## Crystals that contain tantalum, density and mean nearest-neighbour distance

For 13 crystals that contain tantalum, density and mean nearest-neighbour distance were calculated with SevenNet-l3i5 in SevenNet 0.13.0, and the table gives the results.

```json
[
  {"crystal": "TaWN2 (P-3m1)", "density (g/cm³)": 15.38, "mean nearest-neighbour distance (Å)": 2.198},
  {"crystal": "HfTaSi4 (F222)", "density (g/cm³)": 8.54, "mean nearest-neighbour distance (Å)": 2.620},
  {"crystal": "TaNb2C3 (Amm2)", "density (g/cm³)": 9.51, "mean nearest-neighbour distance (Å)": 2.278},
  {"crystal": "TaNbPC (P-6m2)", "density (g/cm³)": 7.80, "mean nearest-neighbour distance (Å)": 2.316},
  {"crystal": "TaNb2VO8 (P2/m)", "density (g/cm³)": 6.17, "mean nearest-neighbour distance (Å)": 1.971},
  {"crystal": "ScTaO4 (P2_1/c)", "density (g/cm³)": 6.58, "mean nearest-neighbour distance (Å)": 2.007},
  {"crystal": "Rb3KTa4O12 (Cm)", "density (g/cm³)": 5.90, "mean nearest-neighbour distance (Å)": 2.097},
  {"crystal": "TaNbV2O10 (P4)", "density (g/cm³)": 4.55, "mean nearest-neighbour distance (Å)": 1.759},
  {"crystal": "LaYTa2O8 (P2)", "density (g/cm³)": 7.41, "mean nearest-neighbour distance (Å)": 2.007},
  {"crystal": "K2TaBiO6 (Fm-3m)", "density (g/cm³)": 6.66, "mean nearest-neighbour distance (Å)": 2.192},
  {"crystal": "LaScTaNbO8 (P1)", "density (g/cm³)": 6.33, "mean nearest-neighbour distance (Å)": 1.978},
  {"crystal": "Ti2TaVC4 (C2/m)", "density (g/cm³)": 7.62, "mean nearest-neighbour distance (Å)": 2.139},
  {"crystal": "TaV3B4 (Cm)", "density (g/cm³)": 8.02, "mean nearest-neighbour distance (Å)": 2.034}
]
```

Where the mean nearest-neighbour distance is larger, the density is mostly higher too. An exception is K2TaBiO6. Its mean nearest-neighbour distance, 2.192 Å, is larger than that of TaV3B4, 2.034 Å, but its density, 6.66 g/cm³, is lower than the 8.02 g/cm³ of TaV3B4. The mean nearest-neighbour distance hardly separates TaWN2 (2.198 Å) from K2TaBiO6 (2.192 Å). Their densities, 15.38 g/cm³ and 6.66 g/cm³, are clearly apart. At the ends of the mean nearest-neighbour distance range stand TaNbV2O10, with 1.759 Å, and HfTaSi4, with 2.620 Å.